## Computed c-axis thermal expansion coefficient at 300 K, heat capacity at 300 K and longitudinal speed of sound of crystals of two elements

The table below lists c-axis thermal expansion coefficient at 300 K, heat capacity at 300 K and longitudinal speed of sound for 7 crystals of two elements, all calculated with PBEsol in VASP.

```
crystal	structure	c-axis thermal expansion coefficient at 300 K (×10⁻⁶/K)	isobaric heat capacity at 300 K (J/(K·mol of atoms))	longitudinal speed of sound (km/s)
CdTe	wurtzite	5	24	3.219
Ta2C	CdI2 type	4	20	5.572
WMo3	P4/mmm	4	24	6.120
Y2O3	P-3m1	14	21	6.234
SiGe	P3m1	4	22	6.314
ZrO2	P4_2/nmc	13	19	6.906
GeO2	rutile	3	17	8.152
```

Of all entries, GeO2 has the highest longitudinal speed of sound, at 8.152 km/s, and CdTe the lowest, at 3.219 km/s. As a rule, crystals with a higher longitudinal speed of sound here have a lower heat capacity at 300 K, though not every pair follows it. The tendency does not hold for SiGe compared with Ta2C. Although the longitudinal speed of sound of SiGe is higher, at 6.314 km/s against 5.572 km/s, its heat capacity at 300 K of 22 J/(K·mol of atoms) is higher than the 20 J/(K·mol of atoms) of Ta2C.